Using VASP with LAK, we computed the minimum direct gaps of 9 crystals that contain gallium. The table gives the values. The crystal structures had been relaxed with LDA before these calculations. Unlike the other columns, the mean atomic mass followed directly from the formula.

\begin{tabular}{lrrr}
\hline
crystal & structure & minimum direct gap (eV) & mean atomic mass (u) \\
\hline
Sc2AlGaO6 & Cm & 5.07 & 28.3 \\
GaAlN2 & P3m1 & 3.98 & 31.2 \\
GaAl3As4 & R3m & 2.20 & 56.3 \\
Y3GaN4 & R-3m & 1.93 & 49.1 \\
GaB2PN2 & P3m1 & 1.84 & 25.1 \\
Y6GaInN8 & C2/m & 1.51 & 51.9 \\
AlGa2InAs4 & Cm & 1.43 & 72.6 \\
AlGa3Sb4 & R3m & 0.94 & 90.4 \\
GaAlSb2 & P3m1 & 0.81 & 85.1 \\
\hline
\end{tabular}

In most cases, the crystals with the higher mean atomic mass showed the smaller minimum direct gap. GaAlN2 and GaB2PN2 went against the tendency. The mean atomic mass was higher for GaAlN2 (31.2 u) than for GaB2PN2 (25.1 u), while the minimum direct gap of GaAlN2 (3.98 eV) was larger than that of GaB2PN2 (1.84 eV). Sc2AlGaO6 came out with the largest minimum direct gap, 5.07 eV, while GaAlSb2 had the smallest minimum direct gap, 0.81 eV.